Below are 7 crystals of space group Amm2 with their mean nearest-neighbour distance, Young's modulus, longitudinal speed of sound and Debye temperature, all computed with PBE using the unnamed plane-wave code.

```
crystal      mean nearest-neighbour distance (Å)  Young's modulus (GPa)  longitudinal speed of sound (km/s)  elastic Debye temperature (K)
KNaAu2S2                                   2.568                  11.89                                 1.8                            103
Sr4In2PN                                   2.859                  36.86                                 3.3                            196
MgZnCd2S2O2                                2.145                  50.17                                 4.6                            255
BaCa3Zn2N4                                 2.082                  77.19                                 5.1                            342
TaAlPb2O6                                  2.083                 154.33                                 4.8                            356
Sr2HfTiO6                                  2.078                 179.65                                 6.0                            473
TiPN3                                      1.709                 167.58                                 9.2                            640
```

The largest mean nearest-neighbour distance belongs to Sr4In2PN, at 2.859 Å, and the smallest mean nearest-neighbour distance to TiPN3, at 1.709 Å. Sorting by mean nearest-neighbour distance roughly reverses the order by longitudinal speed of sound, with lower longitudinal speeds of sound mostly among crystals of larger mean nearest-neighbour distance. The tendency fails for Sr4In2PN compared with KNaAu2S2. Its mean nearest-neighbour distance is larger (2.859 Å against 2.568 Å), but its longitudinal speed of sound is higher (3.3 km/s against 1.8 km/s).

Such calculations cannot tell whether all of these crystals can be prepared. Some of them are known only on paper.